Comparing crystals of space group I4/mmm by band gaps

None of the numbers below were measured. The band gaps of these 13 crystals of space group I4/mmm were calculated with HSE06 in VASP 6.6.1. The atomic positions and cell shapes come from an earlier relaxation with PBEsol. Unlike the other properties, the mean atomic mass needs no calculation beyond simple arithmetic, since it comes straight from the formula.

| crystal | mean atomic mass (u) | band gap (eV) |
|---|---|---|
| Tl4Bi3Sb | 195.78 | 0.00 |
| Sn4PbSe5 | 107.69 | 0.17 |
| Sn4PbTe5 | 132.00 | 0.20 |
| Pb3TeSe2 | 151.19 | 0.67 |
| Sr2TiBr2N2 | 58.70 | 1.07 |
| Ba3Pb2O7 | 78.20 | 1.21 |
| Bi2SO2 | 96.40 | 1.51 |
| Gd2TeO2 | 94.82 | 1.80 |
| Ca4P2O | 34.04 | 2.03 |
| Li2GeN2 | 22.90 | 2.18 |
| K6SeS2 | 41.96 | 3.23 |
| Rb2CdCl4 | 60.74 | 4.64 |
| K2MnF4 | 29.88 | 4.83 |

No crystal in the table exceeds the band gap of K2MnF4, at 4.83 eV, and none falls below that of Tl4Bi3Sb, at 0.00 eV. There is a clear tendency here for a larger band gap to come with a lower mean atomic mass. Gd2TeO2 and Sr2TiBr2N2 go against this trend. Gd2TeO2 has the larger band gap (1.80 eV against 1.07 eV), yet its mean atomic mass is higher, at 94.82 u against 58.70 u.